# Table of maximum zone-centre phonon frequency without LO shift, elastic constant C33 and Young's modulus, crystals of space group P4mm

Calculations with PET-OMAD-S in UPET 0.3.1 gave the maximum zone-centre phonon frequency without LO shift, elastic constant C33 and Young's modulus shown here. The set covers 9 crystals of space group P4mm.

\begin{tabular}{lrrr}
\hline
crystal & max. phonon at Γ, no LO shift (cm⁻¹) & C33 (GPa) & Young's modulus (GPa) \\
\hline
Ta2CuRu & 216 & 308 & 199 \\
Ti2CuRu & 298 & 227 & 184 \\
TiAlCu2 & 300 & 132 & 98 \\
TiAlPt2 & 308 & 281 & 116 \\
KNaAl2Ge2 & 315 & 21 & 39 \\
Ti2Ge2SeS & 318 & 202 & 175 \\
Ti2NbAl10W3 & 360 & 224 & 148 \\
Ca2LaPC & 483 & 50 & 52 \\
MgZrOs2C4 & 1202 & 278 & 159 \\
\hline
\end{tabular}

A higher elastic constant C33 usually goes with a higher Young's modulus in this table. The trend fails for TiAlPt2 against Ti2Ge2SeS. Elastic constant C33: 281 GPa and 202 GPa. Young's modulus: 116 GPa and 175 GPa. The Young's modulus of TiAlPt2 is lower despite the higher elastic constant C33.